Silicon-doped crystals: distance to the site's neighbours, change in volume per atom and substitution energy

Below are 9 silicon-doped crystals. Their distance to the site's neighbours, change in volume per atom and substitution energy come from calculations with PBEsol in VASP 6.6.1.

| crystal | crystal structure | defect | mean distance to neighbours (Å) | change in volume (%) | substitution energy (eV) |
|---|---|---|---|---|---|
| Nb3Ga | Pm-3n | Si-doped, cell of 32 atoms | 2.8148 | -0.4 | -0.791 |
| V3Ge | Pm-3n | Si-doped, cell of 32 atoms | 2.5934 | -0.4 | -0.539 |
| NaInSe2 | R-3m | Si-doped, cell of 28 atoms | 2.5718 | -1.8 | 1.268 |
| GaIn5As2N4 | P31m | Si-doped, cell of 36 atoms | 2.4973 | -0.3 | 1.530 |
| Al2PN | R-3m | Si-doped, cell of 28 atoms | 2.4701 | 7.6 | 2.286 |
| As3P | R-3m | Si-doped, cell of 32 atoms | 2.4631 | -1.0 | 0.016 |
| Al6AsP5 | Cm | Si-doped, cell of 36 atoms | 2.4222 | 0.7 | 2.630 |
| AlGa2InP4 | P-42m | Si-doped, cell of 32 atoms | 2.2892 | -0.7 | 1.373 |
| AlGa2N3 | I-4m2 | Si-doped, cell of 30 atoms | 1.7836 | 0.0 | 1.936 |

The change in volume per atom and the substitution energy tend to rise together. A crystal with a larger change in volume per atom usually has a higher substitution energy too. An exception is Si-doped Nb3Ga. Its change in volume per atom is larger than that of Si-doped NaInSe2, at -0.4 % against -1.8 %. Its substitution energy is lower, though, at -0.791 eV against 1.268 eV. In the table, the substitution energy ranges from -0.791 eV for Si-doped Nb3Ga to 2.630 eV for Si-doped Al6AsP5. So Si-doped Al6AsP5 has the highest substitution energy and Si-doped Nb3Ga the lowest substitution energy. We only look at neutral defects. Their energies refer to exchange of atoms with the pure elements.